The volume per atom, effective hole mass and minimum direct gap in this table belong to 10 crystals that contain germanium and result from calculations with WC in GPAW. Note the difference in origin: the calculations give the other values, while the formula gives the mean atomic mass.

```
crystal	volume per atom (Å³)	hole mass (mₑ)	minimum direct gap (eV)	mean atomic mass (u)
GeSe2 (I-42d)	26.512	0.368	1.541	76.9
SiGe (zinc blende)	21.436	0.143	1.544	50.4
Be2GeSnAs4 (I-4)	20.861	0.158	0.830	63.6
ZnGeP2 (I-42d)	19.787	0.197	1.246	50.0
NaGeNO (R3m)	17.659	1.314	0.453	31.4
NbRhGe (half-Heusler)	17.289	0.408	0.973	89.5
SiGeO4 (P6_3)	16.787	2.143	4.277	27.5
HfNiGe (half-Heusler)	16.290	0.532	1.217	103.3
GeO2 (P4_12_12)	15.028	2.743	3.231	34.9
Ti2GePbO6 (P4mm)	12.892	0.651	2.469	47.2
```

The effective hole mass is largest for GeO2, at 2.743 mₑ, and smallest for SiGe, at 0.143 mₑ. In general, a larger volume per atom goes with a smaller effective hole mass in this table. GeSe2 does not fit this tendency: its volume per atom is larger than that of Be2GeSnAs4 (26.512 Å³ against 20.861 Å³), yet its effective hole mass is larger, 0.368 mₑ against 0.158 mₑ. The mean effective hole mass is 1.713 mₑ for the 4 crystals that contain oxygen and 0.301 mₑ for the rest.